This table contains electron affinity, band gap and ionisation energy of 7 films with (110) faces. The values come from LDA calculations run in VASP. The geometries were taken from a previous relaxation with PBE.

| crystal | crystal structure | film | electron affinity (eV) | band gap (eV) | ionisation energy (eV) |
|---|---|---|---|---|---|
| Y2Si2O7(110) | C2/m | 16.3 Å | 2.6 | 4.1 | 6.65 |
| GaN(110) | zinc blende | 6.4 Å | 4.6 | 1.5 | 6.10 |
| CdPdO2(110) | Pmna | 7.0 Å | 5.3 | 0.3 | 5.61 |
| AlAs(110) | zinc blende | 8.1 Å | 4.5 | 1.1 | 5.56 |
| InP(110) | zinc blende | 6.3 Å | 4.8 | 0.6 | 5.42 |
| SnS(110) | Pnma | 7.6 Å | 4.4 | 1.0 | 5.38 |
| Pb2SeS(110) | P4/mmm | 12.2 Å | 3.7 | 1.0 | 4.77 |

The band gap ranges from 0.3 eV for CdPdO2(110) to 4.1 eV for Y2Si2O7(110). Where the electron affinity is larger, the band gap is usually smaller. GaN(110) and Pb2SeS(110) do not follow this tendency. GaN(110) has the larger electron affinity (4.6 eV against 3.7 eV), but its band gap is larger (1.5 eV against 1.0 eV).